This table covers 11 crystals of the CsCl type that contain cobalt. The columns give density and mean nearest-neighbour distance, calculated with SevenNet-0 using SevenNet. The mean atomic mass comes directly from the formula, not from the calculations.

<table>
<tr><th>crystal</th><th>mean atomic mass (u)</th><th>density (g/cm³)</th><th>mean nearest-neighbour distance (Å)</th></tr>
<tr><td>AlCo</td><td>42.96</td><td>6.13</td><td>2.47</td></tr>
<tr><td>CoSi</td><td>43.51</td><td>6.70</td><td>2.41</td></tr>
<tr><td>TiCo</td><td>53.40</td><td>6.71</td><td>2.58</td></tr>
<tr><td>MnCo</td><td>56.94</td><td>8.79</td><td>2.41</td></tr>
<tr><td>FeCo</td><td>57.39</td><td>8.27</td><td>2.46</td></tr>
<tr><td>CoCu</td><td>61.24</td><td>8.87</td><td>2.46</td></tr>
<tr><td>GaCo</td><td>64.33</td><td>8.93</td><td>2.50</td></tr>
<tr><td>CoGe</td><td>65.78</td><td>8.82</td><td>2.52</td></tr>
<tr><td>CoPd</td><td>82.68</td><td>10.18</td><td>2.60</td></tr>
<tr><td>HfCo</td><td>118.71</td><td>12.56</td><td>2.73</td></tr>
<tr><td>CoW</td><td>121.39</td><td>14.70</td><td>2.61</td></tr>
</table>

The mean nearest-neighbour distance and the mean atomic mass tend to rise together. The tendency does not hold for AlCo and MnCo. AlCo has a larger mean nearest-neighbour distance (2.47 Å vs. 2.41 Å). Its mean atomic mass is nonetheless lower (42.96 u vs. 56.94 u). A similar mean nearest-neighbour distance does not mean a similar mean atomic mass. CoPd and CoW have 2.60 Å and 2.61 Å, but 82.68 u and 121.39 u.